The following 15 crystals of space group P-6m2 were calculated with PBE+D3(BJ), using VASP. For each crystal the table shows the density and mean nearest-neighbour distance.

| crystal | density (g/cm³) | mean nearest-neighbour distance (Å) |
|---|---|---|
| SiC7 | 2.3 | 1.54 |
| CuSiN2 | 4.6 | 1.78 |
| AlGa3B4As4N4 | 4.2 | 1.89 |
| Ga6PN5 | 4.3 | 1.94 |
| LiNbNCl | 4.9 | 2.24 |
| ReMoS4 | 6.7 | 2.40 |
| TaReMo2S8 | 6.4 | 2.41 |
| NbMo3S8 | 5.0 | 2.41 |
| HfMo3S8 | 5.5 | 2.43 |
| TiWSe2S2 | 6.6 | 2.48 |
| NbReSe4 | 8.2 | 2.55 |
| TaNbW2Se8 | 8.6 | 2.56 |
| CdPbS2 | 5.1 | 2.60 |
| VInP2I2 | 5.3 | 2.67 |
| NbSn3Te8 | 7.0 | 2.97 |

Of all the crystals listed, NbSn3Te8 has the largest mean nearest-neighbour distance, at 2.97 Å. The smallest value belongs to SiC7, at 1.54 Å. Crystals with a larger mean nearest-neighbour distance mostly have a higher density as well, though this is a tendency and not a strict rule.

The trend does not hold for CdPbS2 and ReMoS4. The mean nearest-neighbour distance is 2.60 Å for CdPbS2 and 2.40 Å for ReMoS4, while the density is 5.1 g/cm³ and 6.7 g/cm³ respectively, so the density of CdPbS2 is lower. With mean nearest-neighbour distances of 2.56 Å and 2.60 Å, TaNbW2Se8 and CdPbS2 are hardly different in this respect. Their densities, 8.6 g/cm³ and 5.1 g/cm³, are clearly apart.